The table below lists outward shift of the neighbours, maximum shift of a host atom and defect formation energy for 10 point defects in crystals that contain copper, calculated with MACE-MPA-0 in MACE.

| crystal | crystal structure | defect | mean outward shift of neighbours (Å) | max. shift of a host atom (Å) | defect formation energy (eV) |
|---|---|---|---|---|---|
| NiCuPt | half-Heusler | Cu vacancy, cell of 23 atoms | -0.240 | 0.65 | -0.851 |
| Ta2Cu3Ag | P3m1 | Cu-on-Ag antisite, cell of 24 atoms | -0.033 | 0.09 | -0.122 |
| ScInCu2O4 | P2/m | In-on-Cu antisite (site 2 of 2), cell of 32 atoms | 0.120 | 0.17 | 0.204 |
| Cu3SbTe4 | I-42m | Cu-on-Sb antisite, cell of 40 atoms | -0.261 | 0.26 | 0.434 |
| AlCu | R-3m | Cu vacancy, cell of 31 atoms | -0.005 | 0.06 | 0.572 |
| TaAl7CuMo2 | Cm | Mo vacancy (next to 9 Al and 3 Cu), cell of 32 atoms | -0.053 | 0.25 | 0.779 |
| Al3Cu2 | P-3m1 | Al-on-Cu antisite, cell of 30 atoms | 0.052 | 0.12 | 0.987 |
| Cu2O | Pn-3m | O vacancy, cell of 47 atoms | -0.347 | 0.35 | 2.288 |
| CuIrGeS4 | Imma | Ge vacancy, cell of 27 atoms | -0.057 | 0.21 | 2.484 |
| NiCuSi | half-Heusler | Si vacancy, cell of 23 atoms | -0.041 | 0.05 | 2.634 |

Crystals with a larger maximum shift of a host atom tend to have a smaller outward shift of the neighbours, though not in every case. For the In-on-Cu antisite in ScInCu2O4 and the Si vacancy in NiCuSi the order is different: the In-on-Cu antisite in ScInCu2O4 has the larger maximum shift of a host atom (0.17 Å versus 0.05 Å), while its outward shift of the neighbours (0.120 Å) is larger than that of the Si vacancy in NiCuSi (-0.041 Å). For the defect energies, the defects are neutral and the pure elements serve as the source and sink of atoms.